**Results for crystals of space group P-6m2: densities**

The values of densities shown here for 10 crystals of space group P-6m2 were obtained from calculations with PBE, run in the unnamed code. The mean atomic mass is not a result of the calculations, but follows directly from the chemical formula.

```
crystal   mean atomic mass (u)  density (g/cm³)
Be2P                     16.33              1.9
Be7Te                    23.84              3.5
Mg3Sn2N2                 48.34              3.2
Zn2GeN                   54.35              5.1
ZrZnN                    56.87              4.4
Ga2As                    71.46              5.3
NaInSe                   72.26              2.8
Ge2Sb2Se                 93.55              5.4
Pd                      106.42             11.5
Rh2Ir                   132.68             15.4
```

- Crystals with a higher density tend to have a higher mean atomic mass as well, though not in every case.
- A departure from this pattern is seen for Zn2GeN and NaInSe. Their densities are 5.1 g/cm³ and 2.8 g/cm³, so Zn2GeN has the higher density, but the mean atomic masses are 54.35 u and 72.26 u, so the mean atomic mass of Zn2GeN is lower.
- The lower density of NaInSe compared with Zn2GeN comes entirely from the space its atoms occupy. Its volume per atom is 42.68 Å³, while that of Zn2GeN is 17.77 Å³, and this difference is large enough to offset the heavier atoms of NaInSe.